**Results for the lattice parameter a and formation energy of crystals of space group F-43m**

We calculated the lattice parameter a and formation energy of 6 crystals of space group F-43m with r2SCAN+D3(BJ), using the unnamed plane-wave code, and collected the results in the table below. The column for mean atomic mass followed from the composition alone and did not depend on the calculations.

| crystal | a (Å) | mean atomic mass (u) | formation energy (eV/atom) |
|---|---|---|---|
| BaCaAlRuO6 | 7.72 | 40 | −2.57 |
| BaSrZrPdO6 | 8.10 | 52 | −2.67 |
| LiZnAuSn | 6.48 | 97 | −0.24 |
| LiAgAuSn | 6.55 | 108 | −0.28 |
| LiCdAuSn | 6.69 | 109 | −0.27 |
| LiInAuSn | 6.84 | 109 | −0.20 |

The mean atomic mass tended to rise with the formation energy. Against this tendency, the formation energy of BaCaAlRuO6 (−2.57 eV/atom) exceeded that of BaSrZrPdO6 (−2.67 eV/atom), while the mean atomic mass of BaCaAlRuO6, at 40 u, was lower than that of BaSrZrPdO6, at 52 u. The formation energy ranged from −2.67 eV/atom for BaSrZrPdO6 to −0.20 eV/atom for LiInAuSn. These results did not indicate whether all listed crystals are accessible in practice, and some of them have been described only on paper.